Formation energy and net spin moment per atom of crystals that contain aluminium

Values of formation energy and net spin moment per atom for 9 crystals that contain aluminium follow. They were calculated with PBE+U in VASP. The formula alone gives the mean atomic mass. It is not a calculated result.

| crystal | formation energy (eV/atom) | mean atomic mass (u) | net moment per atom (μB) |
|---|---|---|---|
| EuAl4Fe4Pt4 (I4/mmm) | −0.512 | 97 | 0.2 |
| Eu5Al5Sn (P-6m2) | −0.393 | 92 | 0.0 |
| Gd3AlNi8 (P6_3/mmc) | −0.390 | 81 | 1.8 |
| Gd2Al3Fe14 (R-3m) | −0.099 | 62 | 0.7 |
| EuAl2Bi2O7 (R32) | −2.635 | 61 | 0.6 |
| EuAl4Co (Pmma) | −0.417 | 53 | 0.0 |
| Sr3AlCoO6 (R-3c) | −2.800 | 40 | 0.0 |
| VZn3AlO6 (Cm) | −2.306 | 34 | 0.0 |
| Li2AlCoF7 (Imma) | −3.154 | 21 | 0.3 |

In most cases a crystal with a higher mean atomic mass also has a higher formation energy. Compared with Gd2Al3Fe14, EuAl4Fe4Pt4 has the higher mean atomic mass (97 u against 62 u), yet its formation energy of −0.512 eV/atom is lower than the −0.099 eV/atom of Gd2Al3Fe14.

The 3 crystals that contain oxygen have a mean formation energy of −2.580 eV/atom, the others one of −0.828 eV/atom. With mean atomic mass values of 62 u and 61 u, Gd2Al3Fe14 and EuAl2Bi2O7 are close, yet their formation energy differs clearly: −0.099 eV/atom against −2.635 eV/atom.